Below are the lattice parameter a, elastic constant C11 and Young's modulus of 17 crystals of space group P3m1. They were calculated, not measured. The method was SevenNet-l3i5+D3(BJ), and the program was SevenNet.

\begin{tabular}{lrrr}
\hline
crystal & a (Å) & C11 (GPa) & Young's modulus (GPa) \\
\hline
HfSi5C6 & 3.13 & 346.1 & 197.94 \\
LuYO3 & 3.61 & 258.9 & 117.50 \\
AlIn3P4 & 4.08 & 110.8 & 85.59 \\
W2Mo2SeS7 & 3.17 & 190.9 & 70.27 \\
AlIn2As3 & 4.22 & 95.1 & 62.86 \\
GeSeS & 3.52 & 113.5 & 51.36 \\
TiSn2Se3S3 & 3.66 & 109.9 & 49.96 \\
Ge2SeS3 & 3.47 & 123.4 & 48.49 \\
Sn3SeS5 & 3.69 & 110.0 & 48.04 \\
MgZnSe2 & 4.09 & 73.4 & 41.23 \\
Ga4Se3S & 3.73 & 87.0 & 37.92 \\
Al2Ga6TeSe7 & 3.80 & 71.6 & 32.88 \\
Al4TeSeS2 & 3.72 & 72.2 & 32.16 \\
GaIn5Se5S & 3.97 & 64.9 & 32.02 \\
Ga3InTe4 & 4.14 & 58.5 & 30.29 \\
Al4Te2SeS & 3.86 & 62.3 & 28.68 \\
Ca2I3Br & 4.39 & 29.0 & 16.71 \\
\hline
\end{tabular}

HfSi5C6 has the highest elastic constant C11 of the table, 346.1 GPa. Ca2I3Br has the lowest, 29.0 GPa. Crystals with a higher elastic constant C11 mostly have a higher Young's modulus as well. Ge2SeS3 does not fit this pattern when set beside AlIn2As3. Its elastic constant C11 is higher, 123.4 GPa against 95.1 GPa. Its Young's modulus is lower, 48.49 GPa against 62.86 GPa.